### Calculated density and effective electron mass of crystals that contain oxygen

The table lists density and effective electron mass for 9 crystals that contain oxygen, calculated with rev-vdW-DF2 in VASP.

\begin{tabular}{lrrr}
\hline
crystal & structure & density (g/cm³) & electron mass (mₑ) \\
\hline
AlSbO3 & P4mm & 5.7 & 0.33 \\
CdSn3O4 & Cm & 6.7 & 0.36 \\
MgPbO2 & Amm2 & 7.6 & 0.42 \\
Hg2WO4 & C2/c & 9.3 & 0.55 \\
BaSrTi2O6 & P4/mmm & 5.5 & 0.58 \\
CdSnO2 & Pm & 6.1 & 0.59 \\
Zn2Ge3Sn3O8 & P4mm & 5.3 & 0.68 \\
ZnSn2O3 & P4mm & 5.5 & 0.92 \\
AgNO2 & Imm2 & 4.8 & 1.59 \\
\hline
\end{tabular}

Across the table, the effective electron mass ranges from 0.33 mₑ for AlSbO3 to 1.59 mₑ for AgNO2. Crystals with a larger effective electron mass tend to have a lower density. Against the trend, Hg2WO4, although its effective electron mass (0.55 mₑ) is larger than that of AlSbO3 (0.33 mₑ), has a density of 9.3 g/cm³, which is higher than the 5.7 g/cm³ of AlSbO3.